The values in this table come from LDA calculations in Quantum ESPRESSO 7.5 and cover the band gap and ionisation energy of 8 films that contain nitrogen. All calculations use structures relaxed beforehand with PBE.

```
crystal         crystal structure    film  band gap (eV)  ionisation energy (eV)
In2PN(11-20)                 P3m1   3.9 Å          1.428                   5.593
YN(001)                 rock salt   4.9 Å          0.551                   3.273
Ta3N5(001)                   Cmcm  20.7 Å          1.140                   5.166
InN(110)              zinc blende   5.4 Å          0.543                   5.503
Sc2GaN3(10-10)              P-3m1   8.2 Å          0.758                   4.594
BN(11-20)                wurtzite   5.1 Å          3.783                   6.876
Ge3N4(0001)                P6_3/m   4.7 Å          0.312                   6.442
Al2BN3(100)                Cmc2_1   4.5 Å          1.757                   4.832
```

We find no clear link between the band gap and the ionisation energy in this set.